This page collects the defect formation energy, maximum shift of a host atom and outward shift of the neighbours of 7 point defects in crystals that contain hafnium, as calculated with r2SCAN in VASP.

| crystal | crystal structure | defect | defect formation energy (eV) | max. shift of a host atom (Å) | mean outward shift of neighbours (Å) |
|---|---|---|---|---|---|
| HfTa3C4 | Pm-3m | Hf-on-Ta antisite, cell of 32 atoms | -1.1 | 0.025 | 0.023 |
| HfNb3Al2C2 | P3m1 | Nb-on-Hf antisite, cell of 32 atoms | 0.4 | 0.059 | -0.016 |
| Hf8N5 | P-4m2 | Hf vacancy (site 4 of 4), cell of 25 atoms | 1.0 | 0.173 | 0.029 |
| HfNb2O6 | P4_2/mnm | Nb vacancy, cell of 35 atoms | 2.2 | 0.293 | 0.136 |
| HfTiCN | R3m | N vacancy, cell of 27 atoms | 3.3 | 0.106 | 0.072 |
| Hf5CN4 | R-3m | N vacancy (site 1 of 2), cell of 29 atoms | 3.7 | 0.073 | 0.044 |
| Zr3Hf2CN4 | R3m | Zr vacancy (site 1 of 3), cell of 29 atoms | 5.2 | 0.123 | 0.107 |

The Zr vacancy in Zr3Hf2CN4 has the highest defect formation energy in the table, at 5.2 eV, while the Hf-on-Ta antisite in HfTa3C4 has the lowest defect formation energy, at -1.1 eV. There is a general tendency here: where the defect formation energy is higher, the outward shift of the neighbours is usually larger as well. Comparing the N vacancy in Hf5CN4 and the Nb vacancy in HfNb2O6 shows an exception. The defect formation energy is higher for the N vacancy in Hf5CN4 (3.7 eV) than for the Nb vacancy in HfNb2O6 (2.2 eV). The outward shift of the neighbours, however, is smaller for the N vacancy in Hf5CN4 (0.044 Å) than for the Nb vacancy in HfNb2O6 (0.136 Å).

The defects carry no charge, and atoms are exchanged with the pure elements when computing their energies.